### Computed work function and density of states near the Fermi level of films with (11-20) faces

The table below lists the work function and density of states near the Fermi level of 7 films with (11-20) faces, calculated with r2SCAN in VASP. These values refer to structures relaxed beforehand with PBE.

```
crystal         crystal structure   film  work function (eV)  DOS within 0.2 eV of the Fermi level (states/eV per atom)
BaPtSb(11-20)               P-6m2  9.2 Å                 3.5                                                      0.788
MgB2(11-20)                P6/mmm  7.7 Å                 4.5                                                      0.311
AgAu2Pd(11-20)              P-6m2  5.8 Å                 4.7                                                      0.403
Ti(11-20)                  P6/mmm  6.9 Å                 4.4                                                      1.860
Re(11-20)                     hcp  5.5 Å                 4.7                                                      0.893
HfMoN2(11-20)               P-6m2  9.1 Å                 2.8                                                      0.514
CaGa2(11-20)               P6/mmm  8.6 Å                 4.0                                                      0.780
```

I see no clear relation between the density of states near the Fermi level and the work function in this table.